So far I have finished 6 point defects in crystals that contain tungsten. The table shows their maximum atomic spin moment and defect formation energy, all calculated with PBEsol in GPAW.

```
crystal    crystal structure                                                              defect  max. spin moment of an atom (μB)  defect formation energy (eV)
WMo2Se6                    –   Mo-on-Se antisite (next to 2 Mo and 1 W), sheet, cell of 27 atoms                              1.49                         5.396
Al5NiW2               P4/mmm           Al vacancy (next to 6 Al, 2 Ni and 4 W), cell of 31 atoms                              0.00                         2.874
WO3                   P4/mmm  W vacancy, +2% biaxial strain in the (001) plane, cell of 31 atoms                              0.48                         9.402
WTe2                       –                           W-on-Te antisite, sheet, cell of 36 atoms                              0.78                         4.641
Ti2NbCo8W               Pmm2          Ti vacancy (next to 12 Co, 2 Ti and 2 W), cell of 23 atoms                              0.00                         3.485
HfTi2WO8                Cmm2                          Ti vacancy (site 1 of 2), cell of 23 atoms                              0.00                         3.715
```

The defect formation energy ranges from 2.874 eV for the Al vacancy in Al5NiW2 to 9.402 eV for the W vacancy in WO3. As far as I can see, the defect formation energy tends to follow the maximum atomic spin moment: where the maximum atomic spin moment is larger, the defect formation energy is usually higher too. The trend fails for the Mo-on-Se antisite in WMo2Se6 and the W vacancy in WO3. The Mo-on-Se antisite in WMo2Se6 leads in maximum atomic spin moment, 1.49 μB to 0.48 μB, and yet its defect formation energy of 5.396 eV is lower than the 9.402 eV of the W vacancy in WO3. All defects I consider are neutral. Their energies refer to atoms exchanged with the pure elements.